# Calculated mean nearest-neighbour distance and surface energy for films with (110) faces that contain cadmium

The table contains 8 films with (110) faces that contain cadmium together with their mean nearest-neighbour distance and surface energy, which were calculated with PET-OMAD-S in UPET.

| crystal | crystal structure | film | mean nearest-neighbour distance (Å) | surface energy (J/m²) |
|---|---|---|---|---|
| CdTe(110) | zinc blende | 4.7 Å | 2.744 | 0.225 |
| CdPb4Te5(110) | I4/m | 21.2 Å | 3.025 | 0.297 |
| InCd(110) | P4/nmm | 6.7 Å | 3.121 | 0.473 |
| Li3Cd(110) | Fm-3m | 7.0 Å | 2.769 | 0.574 |
| CdF2(110) | fluorite | 5.8 Å | 2.284 | 0.636 |
| LiCd(110) | Fd-3m | 9.2 Å | 2.799 | 0.731 |
| SrGa2CdPd(110) | P4/nmm | 6.6 Å | 2.686 | 0.838 |
| CdAg(110) | CsCl type | 14.1 Å | 2.872 | 0.861 |

The mean nearest-neighbour distance and the surface energy did not appear to be related in any clear way.